# Crystals with the wurtzite structure: formation energy, band gap and lattice parameter a

The formation energy, band gap and lattice parameter a of 8 crystals with the wurtzite structure are shown below. They were computed with VASP 6.6.1 at the PBE+D3(BJ) level. The column for mean atomic mass is taken from the formula of each crystal. It is not a calculated result.

<table>
<tr><th>crystal</th><th>formation energy (eV/atom)</th><th>band gap (eV)</th><th>mean atomic mass (u)</th><th>a (Å)</th></tr>
<tr><td>CuSe</td><td>-0.039</td><td>0.000</td><td>71.26</td><td>3.73</td></tr>
<tr><td>GeC</td><td>0.342</td><td>2.384</td><td>42.32</td><td>3.22</td></tr>
<tr><td>ScSe</td><td>-1.166</td><td>0.000</td><td>61.96</td><td>3.94</td></tr>
<tr><td>InSb</td><td>-0.030</td><td>0.000</td><td>118.29</td><td>4.61</td></tr>
<tr><td>CuBr</td><td>-0.319</td><td>0.556</td><td>71.72</td><td>3.96</td></tr>
<tr><td>BeO</td><td>-2.792</td><td>7.676</td><td>12.51</td><td>2.69</td></tr>
<tr><td>CuCl</td><td>-0.389</td><td>0.669</td><td>49.50</td><td>3.74</td></tr>
<tr><td>SiC</td><td>-0.316</td><td>2.262</td><td>20.05</td><td>3.07</td></tr>
</table>

Crystals with a larger lattice parameter a mostly have a higher mean atomic mass as well. ScSe goes against this tendency when set beside CuSe. Its lattice parameter a is larger (3.94 Å against 3.73 Å). Its mean atomic mass is lower (61.96 u against 71.26 u). The smallest lattice parameter a is found for BeO, with 2.69 Å. The largest is found for InSb, with 4.61 Å.